The table lists basal-plane Drude plasma energy and c-axis product of resistivity and mean free path for 9 crystals that contain cobalt, calculated at the PBEsol level with Quantum ESPRESSO. Values of mean atomic mass come from the chemical formula rather than from the calculations.

| crystal | structure | mean atomic mass (u) | basal-plane Drude plasma energy (eV) | c-axis product of resistivity and mean free path (×10⁻¹⁶ Ω m²) |
|---|---|---|---|---|
| HfCo2Si2 | I4/mmm | 71 | 3.75 | 8.16 |
| CoMoSi4 | P4/mmm | 45 | 4.40 | 31.43 |
| CoRuSiGe | P4mm | 65 | 5.02 | 21.84 |
| TaAlCoNi | P4mm | 81 | 5.33 | 19.64 |
| Al3CoRu2 | P-3m1 | 57 | 5.57 | 8.28 |
| CoPd | WC type | 83 | 6.50 | 7.78 |
| CoAu | P4/mmm | 128 | 6.51 | 6.54 |
| CoPd | P4/mmm | 83 | 6.78 | 6.24 |
| CoIr | R-3m | 126 | 8.25 | 4.33 |

Crystals with a larger c-axis product of resistivity and mean free path mostly have a lower mean atomic mass, though not without exception. The tendency does not hold for CoRuSiGe and Al3CoRu2. With a larger c-axis product of resistivity and mean free path (21.84 ×10⁻¹⁶ Ω m² against 8.28 ×10⁻¹⁶ Ω m²), CoRuSiGe still has a higher mean atomic mass (65 u against 57 u). The c-axis products of resistivity and mean free path span 4.33 ×10⁻¹⁶ Ω m² (CoIr) to 31.43 ×10⁻¹⁶ Ω m² (CoMoSi4). Averaged over the 3 crystals that contain silicon, the c-axis product of resistivity and mean free path is 20.48 ×10⁻¹⁶ Ω m², compared with 8.80 ×10⁻¹⁶ Ω m² for the rest.